This table covers 10 silicon vacancies. Listed are maximum shift of a host atom, defect formation energy and density of states near the Fermi level, calculated at the PBE level with GPAW 26.7.0.

```
crystal     crystal structure                                      defect  max. shift of a host atom (Å)  defect formation energy (eV)  DOS within 0.4 eV of the Fermi level (states/eV per atom)
TiSi                     Cmmm                Si vacancy, cell of 31 atoms                          0.063                           0.8                                                        0.7
HfSi                     Pnma                Si vacancy, cell of 31 atoms                          0.111                           2.5                                                        0.4
CaSi2                    R-3m  Si vacancy (site 2 of 2), cell of 23 atoms                          0.131                           2.3                                                        0.3
Si3Ge                     R-3                Si vacancy, cell of 31 atoms                          1.129                           1.7                                                        0.2
Si5Ge2SnC4               P3m1  Si vacancy (site 3 of 5), cell of 35 atoms                          0.419                          -1.8                                                        0.1
TaSiAs                 P4/nmm                Si vacancy, cell of 23 atoms                          0.087                           2.0                                                        0.3
Si7Ge2C5                   Cm  Si vacancy (site 7 of 7), cell of 27 atoms                          0.419                           0.2                                                        0.1
VWSi2C4                  P3m1  Si vacancy (site 2 of 2), cell of 31 atoms                          0.471                           3.8                                                        0.3
Ta2W2Si7Ge               Imm2  Si vacancy (site 3 of 7), cell of 23 atoms                          0.159                           2.5                                                        0.4
W4Si7Ge                  Amm2  Si vacancy (site 4 of 5), cell of 23 atoms                          0.145                           2.4                                                        0.3
```

Of all entries, the Si vacancy in Si3Ge shows the largest maximum shift of a host atom and the Si vacancy in TiSi the smallest: 1.129 Å against 0.063 Å. In most pairs of crystals, the one with the larger maximum shift of a host atom has the lower density of states near the Fermi level. Compare the Si vacancy in Ta2W2Si7Ge and the Si vacancy in TaSiAs: the Si vacancy in Ta2W2Si7Ge has the larger maximum shift of a host atom (0.159 Å, 0.087 Å), yet its density of states near the Fermi level of 0.4 states/eV per atom is higher than that of the Si vacancy in TaSiAs, 0.3 states/eV per atom. Mean maximum shift of a host atom is 0.454 Å for the 5 crystals that contain germanium and 0.173 Å for the rest.

Only neutral defects are considered. The atoms involved are exchanged with the pure elements.